# Point defects in crystals that contain arsenic: calculated maximum shift of a host atom, outward shift of the neighbours and maximum gap near the Fermi level

Calculations with PBE in VASP supply the maximum shift of a host atom, outward shift of the neighbours and maximum gap near the Fermi level of the 10 point defects in crystals that contain arsenic gathered in the following table.

| crystal | crystal structure | defect | max. shift of a host atom (Å) | mean outward shift of neighbours (Å) | max. gap near the Fermi level (eV) |
|---|---|---|---|---|---|
| AlGa3As2P2 | R3m | Ga-on-Al antisite, cell of 32 atoms | 0.008 | 0.01 | 0.91 |
| Al5Ga3As8 | P3m1 | Ga-on-Al antisite (site 5 of 5), cell of 48 atoms | 0.014 | 0.01 | 0.80 |
| LiMgAs | half-Heusler | Li-on-Mg antisite, cell of 48 atoms | 0.080 | 0.01 | 1.39 |
| CaCd2As2 | P-3m1 | Ca vacancy, cell of 29 atoms | 0.105 | 0.02 | 0.28 |
| Ga4AsP3 | P-4m2 | P vacancy (site 2 of 2), cell of 31 atoms | 0.133 | −0.12 | 0.44 |
| Ga4SbAs3 | P-43m | Sb vacancy, cell of 31 atoms | 0.327 | −0.33 | 0.30 |
| Tl2SnAs2S6 | P-3 | S-on-Tl antisite, cell of 33 atoms | 0.379 | −0.05 | 0.30 |
| AlGa2As2P | Imm2 | P vacancy, cell of 29 atoms | 0.438 | −0.17 | 0.28 |
| AlIn2As2P | Cm | As vacancy (next to 1 Al and 3 In), cell of 35 atoms | 0.492 | −0.19 | 0.49 |
| Al2SbAs | Cm | As vacancy (site 2 of 2), cell of 31 atoms | 0.828 | −0.22 | 0.28 |

With 0.828 Å, the As vacancy in Al2SbAs has the largest maximum shift of a host atom in the table, and the Ga-on-Al antisite in AlGa3As2P2 has the smallest, at 0.008 Å. Broadly, the maximum shift of a host atom and the outward shift of the neighbours move in opposite directions, with some exceptions.

One exception is the Ca vacancy in CaCd2As2: its maximum shift of a host atom is larger than that of the Ga-on-Al antisite in AlGa3As2P2 (0.105 Å against 0.008 Å), yet its outward shift of the neighbours, 0.02 Å, is larger than that of the Ga-on-Al antisite in AlGa3As2P2, 0.01 Å. Another counterexample involves the P vacancy in AlGa2As2P and the Sb vacancy in Ga4SbAs3. The maximum shift of a host atom of the P vacancy in AlGa2As2P is larger, at 0.438 Å against 0.327 Å for the Sb vacancy in Ga4SbAs3, whereas its outward shift of the neighbours, −0.17 Å, is larger than that of the Sb vacancy in Ga4SbAs3, −0.33 Å.